Calculated work function and surface energy of films that contain niobium

This table holds calculated work function and surface energy for 17 films that contain niobium. The method is PBE, the unnamed program.

| crystal | crystal structure | film | work function (eV) | surface energy (J/m²) |
|---|---|---|---|---|
| NbFe6Ge6(10-11) | P6/mmm | 3.8 Å | 4.5 | 1.3 |
| NbMo(010) | Cmmm | 4.6 Å | 4.4 | 2.4 |
| TaNbRu2(110) | P4/mmm | 4.3 Å | 4.3 | 2.3 |
| NbP(110) | I4_1md | 3.5 Å | 4.3 | 2.1 |
| Nb2AlC(10-10) | P6_3/mmc | 5.4 Å | 4.3 | 2.6 |
| ZrNb2(010) | Fmmm | 19.7 Å | 4.3 | 1.7 |
| Ta4NbC5(100) | C2/m | 13.7 Å | 4.2 | 3.3 |
| Nb3CN2(11-20) | P-6m2 | 9.0 Å | 4.0 | 2.7 |
| TaNb2N3(10-10) | R32 | 4.4 Å | 3.9 | 3.0 |
| NbSn2(010) | Fddd | 9.9 Å | 3.9 | 1.1 |
| HfNbAlC(10-10) | P-3m1 | 11.1 Å | 3.9 | 2.6 |
| ScNbSi2(010) | Pmc2_1 | 10.4 Å | 3.7 | 1.9 |
| NbC(001) | rock salt | 17.9 Å | 3.7 | 1.4 |
| HfNbO4(001) | I4_1/a | 7.8 Å | 3.6 | 0.9 |
| HfTaNb2C3(11-20) | R3m | 7.9 Å | 3.5 | 3.0 |
| ScNbB2(100) | Pmn2_1 | 6.3 Å | 3.5 | 2.5 |
| Nb4V2C3(110) | C2/m | 9.0 Å | 3.2 | 3.0 |

The highest surface energy in the table belongs to Ta4NbC5(100), 3.3 J/m², the lowest to HfNbO4(001), 0.9 J/m². Sorting by work function leaves the surface energy without any clear pattern. Averaged over the 4 crystals that contain tantalum, the surface energy is 2.9 J/m², against 2.0 J/m² for the others.